The table contains 7 point defects in crystals that contain oxygen together with their outward shift of the neighbours, maximum shift of a host atom and defect formation energy, which were calculated with MACE-MPA-0 in MACE.

\begin{tabular}{lrrrrr}
\hline
crystal & crystal structure & defect & mean outward shift of neighbours (Å) & max. shift of a host atom (Å) & defect formation energy (eV) \\
\hline
In2CO & R3m & In vacancy (next to 1 C and 3 O), cell of 27 atoms & 0.42 & 0.51 & 1.833 \\
ZrHf2TiO8 & Pm & O vacancy (next to 2 Hf and 1 Ti), cell of 23 atoms & 0.18 & 0.51 & 4.636 \\
CdSi2SnO6 & C2/c & Si-on-Cd antisite, cell of 40 atoms & 0.03 & 0.34 & 0.370 \\
HfSnO4 & Cmmm & Sn vacancy, cell of 23 atoms & 0.16 & 0.19 & 11.312 \\
Y2O3 & R-3c & O vacancy, cell of 29 atoms & 0.15 & 0.19 & 0.508 \\
SiGeO4 & Cmmm & Ge-on-Si antisite, −1.5\% biaxial strain in the (001) plane, cell of 24 atoms & 0.07 & 0.09 & 3.242 \\
LaYO3 & P3m1 & Y-on-La antisite (site 2 of 3), cell of 45 atoms & -0.07 & 0.08 & -0.111 \\
\hline
\end{tabular}

When the crystals were compared, those with a larger outward shift of the neighbours mostly also had a larger maximum shift of a host atom. The Sn vacancy in HfSnO4 and the Si-on-Cd antisite in CdSi2SnO6 went against this. With 0.16 Å, the Sn vacancy in HfSnO4 had a larger outward shift of the neighbours than the Si-on-Cd antisite in CdSi2SnO6, which had 0.03 Å. Even so, the maximum shift of a host atom of the Sn vacancy in HfSnO4, 0.19 Å, was smaller than that of the Si-on-Cd antisite in CdSi2SnO6, 0.34 Å. The defects were neutral, and their energies were taken for atoms exchanged with the pure elements.